## Crystals that contain silver, with calculated density of states near the Fermi level and Fermi velocity

For 16 crystals that contain silver, the density of states near the Fermi level and Fermi velocity given here were computed at the LDA level using FLEUR. Structural relaxation was carried out beforehand with r2SCAN, and the resulting structures were used without further change. The mean atomic mass column follows from the formula of each crystal and is included for reference.

```
crystal    structure  DOS within 0.2 eV of the Fermi level (states/eV per atom)  mean Fermi velocity (×10⁵ m/s)  mean atomic mass (u)
AgAu2Sn        P-6m2                                                       0.48                           7.866                 155.1
InAg2Au       P4/mmm                                                       0.30                          11.729                 131.9
TaAg3     Cu3Au type                                                       1.83                           2.157                 126.1
Ag3Sb           Pmm2                                                       0.29                           9.266                 111.3
CdAg       CsCl type                                                       0.25                          15.636                 110.1
AgPd2Sn        P-6m2                                                       0.37                           6.601                 109.9
Cu2AgAu       I4/mmm                                                       0.29                          10.993                 108.0
Cu2AgPt       I4/mmm                                                       0.28                           8.716                 107.5
AgPd            R-3m                                                       0.49                           6.430                 107.1
ZrAg       CsCl type                                                       1.54                           2.810                  99.5
CuAg2Sn         P3m1                                                       0.35                           9.469                  99.5
CuAgPdSn        Pmmm                                                       0.38                           8.592                  99.1
CuAg3         I4/mmm                                                       0.28                          12.313                  96.8
TaAlNiAg       F-43m                                                       0.54                           4.352                  93.6
NbCo2Ag      Heusler                                                       0.47                           3.309                  79.7
NiCu2Ag        I-4m2                                                       0.48                           5.698                  73.4
```

Among the crystals listed, CdAg has the highest Fermi velocity, at 15.636 ×10⁵ m/s, while TaAg3 has the lowest, at 2.157 ×10⁵ m/s. Taken as a whole, the entries with a higher Fermi velocity show a lower density of states near the Fermi level in most cases. InAg2Au and Cu2AgPt run counter to this tendency. InAg2Au has the higher Fermi velocity of the two, 11.729 ×10⁵ m/s against 8.716 ×10⁵ m/s, but a higher density of states near the Fermi level, 0.30 states/eV per atom against 0.28 states/eV per atom. A further exception is AgPd compared with NbCo2Ag: the Fermi velocity of AgPd is higher (6.430 ×10⁵ m/s against 3.309 ×10⁵ m/s), yet its density of states near the Fermi level is higher (0.49 states/eV per atom against 0.47 states/eV per atom).